**Crystals that contain niobium compared by density and elastic constant C12**

Below are the density and elastic constant C12 of 10 crystals that contain niobium. Each value was computed with MACE-MPA-0 in MACE.

```
crystal        structure  density (g/cm³)  C12 (GPa)
Ta3Nb4WC4           P3m1             11.5     178.99
NbWSiC               R3m              9.8     120.75
TaNbAl2Pb4O12     I4/mmm              8.8     103.98
LaNbAlPbO6         F-43m              7.5     140.42
TiNb2CN2          I4/mmm              7.1     297.35
NbCrC2             P-6m2              7.0     218.35
TiNbCr2N2           P4mm              6.9     210.67
TiNbAsC           P4/mmm              6.7     208.88
Ba3ZrNb2O9         P-3m1              6.3      99.59
NbSiO4            I4_1md              5.0     105.87
```

Knowing the density of a crystal in this table does not allow a useful estimate of its elastic constant C12. Of the crystals in the table, 3 contain titanium. Their mean elastic constant C12 is 238.97 GPa, against 138.28 GPa for the remaining crystals. The elastic constant C12 ranges from 99.59 GPa for Ba3ZrNb2O9 to 297.35 GPa for TiNb2CN2.